# Crystals of space group Immm: effective electron mass, bulk modulus, transverse speed of sound and Young's modulus

Here are effective electron mass, bulk modulus, transverse speed of sound and Young's modulus for 7 crystals of space group Immm. All values come from PBEsol calculations run in the unnamed code.

```
crystal    electron mass (mₑ)  bulk modulus (GPa)  transverse speed of sound (km/s)  Young's modulus (GPa)
Ti2SiGeO8                0.66                 240                              5.30                 336.49
Ti2GeSnO8                0.57                 214                              4.40                 271.11
Mg2VO3                   0.39                 172                              5.22                 290.27
Mg4ZnO5                  0.33                 163                              5.09                 270.73
SrCa2O3                  0.38                  88                              2.64                  73.23
Mg2SnS3                  0.39                  70                              3.21                  96.32
Y2Se3                    0.38                  45                              2.26                  63.05
```

Ti2SiGeO8 comes out with the largest effective electron mass, 0.66 mₑ. The smallest effective electron mass belongs to Mg4ZnO5, at 0.33 mₑ. There is a general tendency for a larger effective electron mass to come with a higher Young's modulus. SrCa2O3 and Mg4ZnO5 don't fit this. The effective electron mass of SrCa2O3 is larger (0.38 mₑ vs. 0.33 mₑ), but its Young's modulus of 73.23 GPa is lower than the 270.73 GPa of Mg4ZnO5.